# Calculated density of states near the Fermi level and maximum atomic spin moment of films with (001) faces

The table lists the density of states near the Fermi level and maximum atomic spin moment of 11 films with (001) faces. All values were calculated with r2SCAN in VASP 6.6.1. The structures come from an earlier relaxation with PBEsol.

```
crystal	crystal structure	film	DOS within 0.2 eV of the Fermi level (states/eV per atom)	max. spin moment of an atom (μB)
CoRh(001)	P2/m	12.6 Å	1.0	2.135
Fe(001)	fcc	10.2 Å	0.8	2.918
Co3Ni2(001)	C2/m	3.9 Å	1.2	1.940
Ti3O5(001)	Cmcm	14.9 Å	0.3	0.531
FeNi(001)	–	8 Å, Fe at the surface	0.7	3.103
MnCo(001)	–	8 Å, Mn at the surface	0.9	3.489
CoRu3(001)	C2/m	13.7 Å	1.1	1.670
Ti2CrN3(001)	Immm	4.4 Å	0.4	2.484
MnAu2(001)	I4/mmm	17.4 Å	0.3	4.201
MnP(001)	Pnma	11.6 Å	0.6	2.510
VO2(001)	P4_2/mnm	5.6 Å	0.4	1.144
```

For the 4 crystals that contain cobalt, the density of states near the Fermi level averages 1.1 states/eV per atom. The remaining crystals average 0.5 states/eV per atom. No clear trend connects the maximum atomic spin moment with the density of states near the Fermi level in this set.